So what we're looking at is volume per atom and density of states near the Fermi level for 7 crystals of space group R3m, all calculated with PBE in Quantum ESPRESSO.

| crystal | volume per atom (Å³) | DOS within 0.2 eV of the Fermi level (states/eV per atom) |
|---|---|---|
| AlGaAsN | 17.1 | 0.14 |
| Ga2BiP | 26.8 | 0.17 |
| Li3ZnSn | 17.0 | 0.22 |
| CuSbTe2 | 32.7 | 0.37 |
| VNiF | 11.7 | 0.98 |
| LaY | 34.8 | 1.56 |
| Y2ClF | 24.3 | 1.69 |

For density of states near the Fermi level, the two ends are Y2ClF at 1.69 states/eV per atom and AlGaAsN at 0.14 states/eV per atom. So here the volume per atom doesn't follow the density of states near the Fermi level in any obvious way.